# Crystals that contain nickel and their calculated Poisson's ratio, elastic constant C11 and shear modulus

Calculations with PBEsol in the unnamed code yielded the Poisson's ratio, elastic constant C11 and shear modulus of 15 crystals that contain nickel, which are listed below.

\begin{tabular}{lrrr}
\hline
crystal & Poisson's ratio & C11 (GPa) & shear modulus (GPa) \\
\hline
SrNiCl6 (R-3m) & 0.27 & 16.9 & 9.61 \\
In2Ni2SnSb (P-4m2) & 0.33 & 135.4 & 36.47 \\
Sr2NiCuP2 (P-6m2) & 0.25 & 168.1 & 48.01 \\
NiAu2Sn (P4/mmm) & 0.42 & 178.5 & 24.21 \\
NiSe2 (Pa-3) & 0.31 & 181.2 & 49.01 \\
MnNi4Ge3 (Im-3m) & 0.40 & 187.2 & 36.42 \\
Hf2Ni3S2 (R-3m) & 0.33 & 223.9 & 58.78 \\
AlNi2W (Heusler) & 0.39 & 251.7 & 53.76 \\
NiAg (R-3m) & 0.33 & 266.9 & 60.53 \\
ZrNi2Sn (P6\_3/mmc) & 0.31 & 268.4 & 71.42 \\
NbNiSi (half-Heusler) & 0.32 & 289.7 & 77.48 \\
LiNi8 (I4/mmm) & 0.29 & 339.8 & 92.60 \\
NiAgRu2 (P4/mmm) & 0.34 & 346.9 & 86.78 \\
CrNi4 (I4/m) & 0.30 & 380.6 & 118.03 \\
Ni8W (I4/mmm) & 0.32 & 420.2 & 103.38 \\
\hline
\end{tabular}

Among the crystals considered, NiAu2Sn has the highest Poisson's ratio (0.42) and Sr2NiCuP2 the lowest (0.25). No clear relation between the Poisson's ratio and the shear modulus is apparent in these data.